What we had here were 8 crystals that contain niobium, and for each of them we calculated the maximum atomic spin moment, formation energy and volume per atom with PBE, using VASP.

```
crystal      structure  max. spin moment of an atom (μB)  formation energy (eV/atom)  volume per atom (Å³)
NbV4Ni4P4         I4/m                              0.00                       −0.74                  12.3
Nb4CrSi3        I4/mcm                              0.00                       −0.59                  15.3
Nb4CrGe3        I4/mcm                              2.01                       −0.40                  16.2
Nb3Ni20B6        Fm-3m                              0.00                       −0.35                  10.2
Nb9Fe2Co2Si     I4/mcm                              1.64                       −0.20                  15.7
NbVCo             Amm2                              0.00                       −0.17                  14.0
Nb2NiC2         P4/mbm                              0.00                        0.01                  10.8
NbCrSn            Ima2                              2.51                        0.17                  17.9
```

Looking down the volume per atom column, NbCrSn came out on top with 17.9 Å³, while Nb3Ni20B6 was at the other end with 10.2 Å³. On the whole, volume per atom and maximum atomic spin moment moved together here. Where the volume per atom was larger, the maximum atomic spin moment was mostly larger. We grouped together the 3 crystals that contain nickel. Their volume per atom averaged 11.1 Å³, while the other crystals averaged 15.8 Å³. As a rule, PBE gives slightly too large volumes and therefore slightly too low densities.